This table contains calculated maximum shift of a host atom and defect formation energy for 15 point defects in crystals that contain iron. Method: SevenNet-0. Code: SevenNet.

```
crystal	crystal structure	defect	max. shift of a host atom (Å)	defect formation energy (eV)
NbAlFe2	Heusler	Nb vacancy, cell of 31 atoms	0.045	3.8
Fe3N	P6_322	Fe-on-N antisite, cell of 24 atoms	0.280	3.3
Mn2FeSi	Heusler	Mn-on-Si antisite, cell of 32 atoms	0.030	1.6
FeNi6Pt	P4/mmm	Fe vacancy, cell of 31 atoms	0.025	1.3
FeNi4	I4/m	Ni vacancy, cell of 29 atoms	0.044	1.3
FeNiB2	P2_1/m	Fe vacancy, cell of 31 atoms	0.149	1.2
Fe2Ni3Pt3	Pmm2	Fe vacancy (site 2 of 2), cell of 31 atoms	0.178	1.2
FePt	P4/mmm	Fe-on-Pt antisite, +1.6% biaxial strain in the (001) plane, cell of 32 atoms	0.096	0.9
NaFeAs	P4/nmm	Na vacancy, cell of 23 atoms	0.115	0.8
FeCo6Pt	P4/mmm	Co vacancy (next to 8 Co and 4 Pt), cell of 31 atoms	0.058	0.6
Zr2Fe	I4/mcm	Fe interstitial, cell of 25 atoms	0.305	0.5
Fe2Co21B6	Fm-3m	B interstitial, cell of 30 atoms	0.049	0.4
FeNiP	P-62m	Ni-on-Fe antisite, cell of 27 atoms	0.109	0.0
FeNi	WC type	Ni-on-Fe antisite, cell of 36 atoms	0.011	-0.1
FeSi	P2_13	Si-on-Fe antisite, cell of 32 atoms	0.163	-0.1
```

The data show no systematic dependence of defect formation energy on maximum shift of a host atom.

Each defect is neutral, and its energy counts the exchanged atoms against the pure elements.